Below are 10 crystals with the zinc-blende structure with their band gap and lattice parameter a. The values were calculated with LDA, using ABINIT. For completeness: the mean atomic mass is derived from the formula alone.

| crystal | mean atomic mass (u) | band gap (eV) | a (Å) |
|---|---|---|---|
| AgTe | 117.7 | 0.00 | 6.138 |
| BaO | 76.7 | 2.18 | 5.822 |
| AgSe | 93.4 | 0.00 | 5.773 |
| AlAs | 51.0 | 1.32 | 5.625 |
| AgS | 70.0 | 0.00 | 5.522 |
| AlP | 29.0 | 1.42 | 5.427 |
| GaP | 50.3 | 1.39 | 5.387 |
| LiCl | 21.2 | 5.91 | 5.324 |
| BeS | 20.5 | 2.83 | 4.796 |
| BP | 20.9 | 1.16 | 4.487 |

Crystals with a larger lattice parameter a mostly have a higher mean atomic mass as well, though not without exceptions. Compare BaO with AgSe: lattice parameter a 5.822 Å against 5.773 Å, mean atomic mass 76.7 u against 93.4 u. The lattice parameter a of BaO is larger, and still its mean atomic mass is lower. Along BP 4.487 Å, AlP 5.427 Å, GaP 5.387 Å, where only one element moves down a group, the lattice parameter a does not change in one direction.